**Crystals that contain silver: effective electron mass and band gap**

Calculations with PBEsol, run in FLEUR MaX-R8.1, supplied the effective electron mass and band gap of the 14 crystals that contain silver collected in the table below. The crystal structures used here had previously been brought to equilibrium with PBE. One column stands apart: the mean atomic mass is read off the formula, not obtained from the calculations.

```
crystal      structure  electron mass (mₑ)  mean atomic mass (u)  band gap (eV)
NaAgTe          P4/nmm                0.06                    86           0.33
Ag2ICl            R-3m                0.18                    95           0.48
AlGaAg2Se4         I-4                0.08                    79           0.54
Li6AgBiO6         R-3m                0.32                    32           0.56
LuAgO2            R-3m                0.23                    79           0.63
LiAgBrCl        P4/mmm                0.27                    58           0.91
AlGaAg2O4        P-3m1                0.36                    47           0.93
AgBiO2            C2/c                0.47                    87           1.08
CsKAgSbCl6       F-43m                0.35                    61           1.24
AlAgSeS     I2_12_12_1                0.16                    61           1.33
TaNbAg2O6          R-3                0.44                    59           1.49
Li7AgO4          P-43m                0.53                    18           2.32
Na5AgF6           P2/m                0.68                    28           2.33
Cs2YAgCl6        Fm-3m                0.39                    68           3.55
```

NaAgTe has the smallest effective electron mass in the table (0.06 mₑ), and Na5AgF6 the largest (0.68 mₑ). There is a general trend linking the two properties. Crystals whose band gap is larger mostly have an effective electron mass that is larger too. Not every crystal follows suit. Although AlAgSeS exceeds Li6AgBiO6 in band gap, with 1.33 eV against 0.56 eV, its effective electron mass of 0.16 mₑ is smaller than that of Li6AgBiO6, which is 0.32 mₑ. The 3 crystals in the table that contain aluminium have a mean effective electron mass of 0.20 mₑ, compared with 0.36 mₑ for the rest.